Table of defect formation energy, outward shift of the neighbours, gap between filled and empty levels and maximum shift of a host atom for selenium vacancies in crystals that contain sulfur

Below are calculated values of defect formation energy, outward shift of the neighbours, gap between filled and empty levels and maximum shift of a host atom for 14 selenium vacancies in crystals that contain sulfur. All calculations used PBE in VASP 6.6.1.

<table>
<tr><th>crystal</th><th>crystal structure</th><th>defect</th><th>defect formation energy (eV)</th><th>mean outward shift of neighbours (Å)</th><th>gap between filled and empty levels (eV)</th><th>max. shift of a host atom (Å)</th></tr>
<tr><td>Zn2Hg2SeS3</td><td>Pmm2</td><td>Se vacancy, cell of 31 atoms</td><td>1.49</td><td>-0.165</td><td>1.04</td><td>0.81</td></tr>
<tr><td>ZnHgSeS</td><td>R3m</td><td>Se vacancy, cell of 27 atoms</td><td>1.75</td><td>-0.177</td><td>0.80</td><td>2.16</td></tr>
<tr><td>Hg2SeS</td><td>P3m1</td><td>Se vacancy, −0.75% biaxial strain in the (0001) plane, cell of 35 atoms</td><td>1.92</td><td>0.517</td><td>0.00</td><td>0.55</td></tr>
<tr><td>CdPbSeS</td><td>R3m</td><td>Se vacancy, cell of 27 atoms</td><td>1.94</td><td>-0.077</td><td>0.51</td><td>0.36</td></tr>
<tr><td>SnPb3TeSe2S</td><td>Pmmm</td><td>Se vacancy, cell of 31 atoms</td><td>2.10</td><td>-0.064</td><td>0.00</td><td>0.36</td></tr>
<tr><td>Ge3SnSe3S</td><td>R3m</td><td>Se vacancy (site 2 of 3), cell of 31 atoms</td><td>2.17</td><td>-0.116</td><td>0.00</td><td>0.21</td></tr>
<tr><td>Cd2SeS</td><td>R3m</td><td>Se vacancy, cell of 27 atoms</td><td>2.41</td><td>-0.310</td><td>1.31</td><td>0.64</td></tr>
<tr><td>Zn2SeS</td><td>P3m1</td><td>Se vacancy, −3% biaxial strain in the (0001) plane, cell of 35 atoms</td><td>2.41</td><td>-0.262</td><td>1.74</td><td>0.60</td></tr>
<tr><td>WSeS</td><td>–</td><td>Se vacancy (site 3 of 3), sheet, cell of 26 atoms</td><td>2.49</td><td>-0.043</td><td>1.18</td><td>0.11</td></tr>
<tr><td>Zn5Se2S3</td><td>Cm</td><td>Se vacancy (site 2 of 2), cell of 29 atoms</td><td>3.24</td><td>-0.209</td><td>1.48</td><td>0.68</td></tr>
<tr><td>Zn4TeSeS2</td><td>R3m</td><td>Se vacancy, cell of 31 atoms</td><td>3.31</td><td>-0.092</td><td>0.52</td><td>1.07</td></tr>
<tr><td>Zn5Se4S</td><td>R3m</td><td>Se vacancy (site 1 of 4), cell of 29 atoms</td><td>3.37</td><td>-0.167</td><td>1.31</td><td>0.72</td></tr>
<tr><td>MgZnSeS</td><td>P3m1</td><td>Se vacancy (site 4 of 4), cell of 47 atoms</td><td>3.42</td><td>-0.128</td><td>1.57</td><td>0.96</td></tr>
<tr><td>Sc4Se3S3</td><td>–</td><td>Se vacancy (6-fold site), sheet, cell of 19 atoms</td><td>3.67</td><td>-0.007</td><td>0.35</td><td>0.08</td></tr>
</table>

Averaged over the 7 crystals that contain zinc, the gap between filled and empty levels is 1.21 eV. Over the remaining crystals it is 0.48 eV. Most crystals with a larger outward shift of the neighbours show a smaller gap between filled and empty levels. One exception is the Se vacancy in WSeS against the Se vacancy in Ge3SnSe3S: the Se vacancy in WSeS has the larger outward shift of the neighbours (-0.043 Å against -0.116 Å), yet its gap between filled and empty levels is larger (1.18 eV against 0.00 eV). The energies given are for neutral defects. Atoms added or removed are exchanged with the pure elements.